# Survey of band gap and formation energy across crystals that contain oxygen

Calculations with PBEsol in GPAW provided the band gap and formation energy of 10 crystals that contain oxygen, which are presented in the following table. The column for mean atomic mass is derived from the chemical formulae rather than from the calculations.

| crystal | structure | mean atomic mass (u) | band gap (eV) | formation energy (eV/atom) |
|---|---|---|---|---|
| Sr4Te3O | Pm-3m | 93.7 | 1.33 | -1.637 |
| HfTiPb2O6 | Pmm2 | 73.7 | 2.28 | -2.451 |
| La2NiBiO6 | P4/mmm | 64.1 | 0.00 | -1.957 |
| Ba2RuSnO6 | P4/mmm | 59.0 | 0.00 | -2.026 |
| SiGePb2O8 | P3m1 | 53.6 | 0.00 | -1.097 |
| Ba2SrTi3O9 | Pm | 43.3 | 1.99 | -3.201 |
| Al4TeSeO2 | Fmm2 | 43.3 | 0.00 | -0.892 |
| Ca2ScTaO6 | Pmm2 | 40.2 | 2.85 | -3.135 |
| Sc3TaO7 | C222_1 | 38.9 | 3.38 | -3.336 |
| LaScAl2O6 | P-3m1 | 33.4 | 3.56 | -3.137 |

In the majority of cases, the crystals of higher formation energy are those of smaller band gap. An exception is Sr4Te3O. Its formation energy (-1.637 eV/atom) is higher than that of Ba2RuSnO6 (-2.026 eV/atom), yet its band gap, 1.33 eV, is larger than the 0.00 eV of Ba2RuSnO6. The tendency is also not borne out by Ca2ScTaO6 and Ba2SrTi3O9. In this case the crystal with the higher formation energy, Ca2ScTaO6 at -3.135 eV/atom versus -3.201 eV/atom, has the larger band gap, 2.85 eV against 1.99 eV. The formation energy ranges from -3.336 eV/atom for Sc3TaO7 to -0.892 eV/atom for Al4TeSeO2. Crystals that contain scandium, 3 in number, show a mean formation energy of -3.203 eV/atom, while the others show -1.894 eV/atom.